# Computed maximum shift of a host atom and outward shift of the neighbours of point defects in crystals that contain tungsten

The table lists maximum shift of a host atom and outward shift of the neighbours for 13 point defects in crystals that contain tungsten, calculated at the PET-OMat-S level with UPET.

```
crystal    crystal structure                                                               defect  max. shift of a host atom (Å)  mean outward shift of neighbours (Å)
NbWSi3Ge                  Pm                  W vacancy (next to 4 Ge and 6 Si), cell of 23 atoms                            0.1                                 0.016
Al5CuWMo              P4/mmm                                  Al-on-Cu antisite, cell of 32 atoms                            0.1                                 0.018
Nb4WMo5               P4/mmm                                   Nb-on-W antisite, cell of 40 atoms                            0.0                                 0.018
TaWMo                   P3m1                                         Mo vacancy, cell of 26 atoms                            0.1                                -0.039
Ta3W4                     R3                                   W-on-Ta antisite, cell of 35 atoms                            0.0                                -0.011
WTeO6                    R-3  W vacancy, +1% biaxial strain in the (0001) plane, cell of 31 atoms                            0.3                                -0.125
NbW2Se3S3                  –                    Se vacancy (next to 3 W), sheet, cell of 26 atoms                            0.1                                -0.016
SrWO4                 I4_1/a                                          O vacancy, cell of 23 atoms                            0.6                                -0.029
La2HfWO8                  Pc                           La vacancy (site 2 of 2), cell of 23 atoms                            0.5                                 0.170
W3Mo5                   Pmmm                           Mo vacancy (site 1 of 4), cell of 31 atoms                            0.0                                -0.021
WMoN2               P6_3/mmc                                          W vacancy, cell of 31 atoms                            0.2                                 0.016
TiW2CN2                P-6m2                                    C-on-N antisite, cell of 24 atoms                            0.0                                -0.004
Hf2Nb3WN6               P3m1                     W-on-Hf antisite (site 1 of 2), cell of 48 atoms                            0.0                                -0.042
```

Sorting by maximum shift of a host atom does not bring the outward shifts of the neighbours into any clear order. The outward shifts of the neighbours span -0.125 Å (the W vacancy in WTeO6) to 0.170 Å (the La vacancy in La2HfWO8).